The table lists 12 crystals of space group Cm that contain tin together with their formation energy, minimum optical phonon frequency, maximum zone-centre phonon frequency without LO shift and bulk modulus, as calculated with PBEsol in the unnamed plane-wave code.

| crystal | formation energy (eV/atom) | min. optical phonon at Γ (cm⁻¹) | max. phonon at Γ, no LO shift (cm⁻¹) | bulk modulus (GPa) |
|---|---|---|---|---|
| SiGe8Sn | 0.03 | 50 | 375 | 64.3 |
| In3Sn | 0.08 | 35 | 159 | 39.2 |
| ZnSnTe2 | −0.22 | 56 | 148 | 45.6 |
| Sc2GeSnO7 | −2.52 | 40 | 933 | 117.3 |
| Ga3Sn | 0.04 | 49 | 226 | 52.8 |
| CaCu2SnSe3S | −0.65 | 36 | 324 | 56.7 |
| Cu2HgSnTeSeS2 | −0.24 | 35 | 293 | 63.9 |
| Sc2TiSnO7 | −2.90 | 81 | 925 | 128.5 |
| Ge2SnTe2Se | −0.19 | 46 | 170 | 42.0 |
| ZnAg2SnSe3S | −0.32 | 34 | 303 | 58.3 |
| Y2Al3SiSn | −0.51 | 103 | 328 | 81.3 |
| SnPI | −0.08 | 23 | 329 | 24.0 |

The maximum zone-centre phonon frequency without LO shift is highest for Sc2GeSnO7 and lowest for ZnSnTe2, with values of 933 cm⁻¹ and 148 cm⁻¹. As a rough rule here, the higher the maximum zone-centre phonon frequency without LO shift, the higher the bulk modulus.

SnPI and Ga3Sn go against this. The maximum zone-centre phonon frequency without LO shift of SnPI is higher (329 cm⁻¹ versus 226 cm⁻¹), but its bulk modulus, 24.0 GPa, is lower than the 52.8 GPa of Ga3Sn. Y2Al3SiSn and SnPI have almost the same maximum zone-centre phonon frequency without LO shift (328 cm⁻¹ and 329 cm⁻¹), but their bulk modulus differs clearly, 81.3 GPa against 24.0 GPa. Not every crystal in this list is known to be makeable, and calculations like these cannot tell us. Some exist only on paper.